I calculated the minimum direct gap, electron affinity and ionisation energy of 6 films with (11-20) faces with HSE06@PBE, using GPAW, and collected the results in the following table. For the geometry, structures that had previously been relaxed with PBEsol were used.

<table>
<tr><th>crystal</th><th>crystal structure</th><th>film</th><th>minimum direct gap (eV)</th><th>electron affinity (eV)</th><th>ionisation energy (eV)</th></tr>
<tr><td>TlBiTeSe(11-20)</td><td>R3m</td><td>8.7 Å</td><td>1.510</td><td>3.5</td><td>4.812</td></tr>
<tr><td>Si3Sn(11-20)</td><td>R3m</td><td>8.1 Å, H-capped</td><td>1.757</td><td>3.2</td><td>4.993</td></tr>
<tr><td>SiC(11-20)</td><td>wurtzite</td><td>10.8 Å, H-capped</td><td>3.751</td><td>1.9</td><td>5.638</td></tr>
<tr><td>AlBN2(11-20)</td><td>R3m</td><td>4.3 Å</td><td>2.416</td><td>3.3</td><td>5.714</td></tr>
<tr><td>AlInP2(11-20)</td><td>P3m1</td><td>14.0 Å</td><td>2.389</td><td>3.8</td><td>5.733</td></tr>
<tr><td>NaInS2(11-20)</td><td>R-3m</td><td>7.6 Å</td><td>3.282</td><td>3.1</td><td>6.406</td></tr>
</table>

When the crystals were compared, those with a larger minimum direct gap mostly had a smaller electron affinity. This did not hold for AlBN2(11-20) and Si3Sn(11-20). The minimum direct gap of AlBN2(11-20) was larger, 2.416 eV against 1.757 eV, yet its electron affinity was larger, 3.3 eV against 3.2 eV. AlInP2(11-20) had the largest electron affinity of all the crystals, 3.8 eV, whereas the electron affinity of SiC(11-20) was the smallest, 1.9 eV.